Crystals that contain magnesium: calculated band gaps

This table gives the band gaps for 13 crystals that contain magnesium. The values come from calculations with r2SCAN, done in the unnamed code. Unlike the other columns, the mean atomic mass comes from the formula alone.

| crystal | structure | band gap (eV) | mean atomic mass (u) |
|---|---|---|---|
| LaMg | CsCl type | 0.00 | 82 |
| MgBr2 | CdI2 type | 5.11 | 61 |
| MgCO3 | R-3c | 5.78 | 17 |
| NaMgBr3 | cubic perovskite | 3.67 | 57 |
| MgO | Pm-3n | 3.40 | 20 |
| EuMg2Sb2 | P-3m1 | 0.13 | 89 |
| Mg5H2O6 | P-3m1 | 5.01 | 17 |
| MgH | P6_3/mmc | 0.00 | 13 |
| MgO | rock salt | 5.68 | 20 |
| Mg2C | antifluorite | 1.12 | 20 |
| SrMg | CsCl type | 0.00 | 56 |
| K2MgH4 | I4/mmm | 4.04 | 15 |
| MgH2 | fluorite | 0.00 | 9 |

No clear link between the mean atomic mass and the band gap can be seen here. The band gap averages 4.97 eV over the 4 crystals that contain oxygen. Over the rest it averages 1.56 eV.